Computed density of states near the Fermi level, volume per atom and formation energy for a set of crystals of four elements

We begin with a table of 8 crystals of four elements. It shows the density of states near the Fermi level, volume per atom and formation energy of each crystal, calculated in SIESTA with vdW-DF-cx.

| crystal | DOS within 0.2 eV of the Fermi level (states/eV per atom) | volume per atom (Å³) | formation energy (eV/atom) |
|---|---|---|---|
| AlGaSbN (P3m1) | 0.26 | 18.63 | -0.20 |
| WMoI2N2 (P-6m2) | 0.42 | 16.18 | 0.12 |
| WMoBr2N2 (P-6m2) | 0.70 | 14.54 | -0.13 |
| CuAgPdSn (Pm) | 0.36 | 16.31 | -0.14 |
| VInP2Cl2 (P-6m2) | 0.73 | 21.70 | -0.55 |
| Si3GeSnC3 (R3m) | 0.25 | 14.27 | 0.01 |
| HfSi3SnC3 (R3m) | 0.29 | 13.92 | 0.02 |
| SrTiNi2P2 (R3m) | 0.38 | 17.00 | -0.79 |

The formation energy ranges from -0.79 eV/atom for SrTiNi2P2 to 0.12 eV/atom for WMoI2N2. There is a general tendency for the formation energy to be lower where the volume per atom is larger. The tendency does not hold for every pair. Compare WMoI2N2 and Si3GeSnC3: WMoI2N2 has the larger volume per atom (16.18 Å³ against 14.27 Å³), while its formation energy is higher (0.12 eV/atom against 0.01 eV/atom).